# Density of states near the Fermi level and maximum atomic spin moment of crystals of four elements

For 18 crystals of four elements, the table gives the density of states near the Fermi level and maximum atomic spin moment as calculated in VASP 6.6.1 at the r2SCAN+rVV10 level. The geometries used here come from earlier relaxations with PBEsol.

```
crystal     structure  DOS within 0.2 eV of the Fermi level (states/eV per atom)  max. spin moment of an atom (μB)
Al4CoNiPt2       I4mm                                                      0.349                              1.11
MnCdCoSi         P4mm                                                      0.361                              3.01
Fe2SnPbO6       Fm-3m                                                      0.288                              3.34
FeCoNi5Pd      P4/mmm                                                      1.132                              3.26
LaMnPS         P4/nmm                                                      0.346                              1.95
Al4CoNiPd2       I4mm                                                      0.332                              1.36
Ca2TiRuO6      P4/mmm                                                      0.154                              0.69
K2LiMnF6        Fm-3m                                                      0.445                              3.74
La2AlFeO6         R-3                                                      0.765                              2.28
MnAl2FeSn2      P-4m2                                                      0.469                              3.02
SrCaCr2O5        Pmmm                                                      0.540                              2.53
Sr2MnFeO6      P4/mmm                                                      0.090                              3.28
Ba2MnFeO6      P4/mmm                                                      0.187                              3.38
Sr2ZrRuO6      P4/mmm                                                      0.184                              1.48
Ba2FeMoSe6       I4/m                                                      0.794                              3.16
CoNiSb2O6        P4mm                                                      0.281                              1.23
Co3RuSi3Ge         R3                                                      0.413                              0.45
NbMn2FeO6          R3                                                      0.341                              4.23
```

The density of states near the Fermi level is highest for FeCoNi5Pd, at 1.132 states/eV per atom, and lowest for Sr2MnFeO6, at 0.090 states/eV per atom. Sorting the rows by density of states near the Fermi level leaves the maximum atomic spin moment without any recognisable pattern. The density of states near the Fermi level hardly separates Ba2MnFeO6 (0.187 states/eV per atom) from Sr2ZrRuO6 (0.184 states/eV per atom). Their maximum atomic spin moments, 3.38 μB and 1.48 μB, are clearly apart.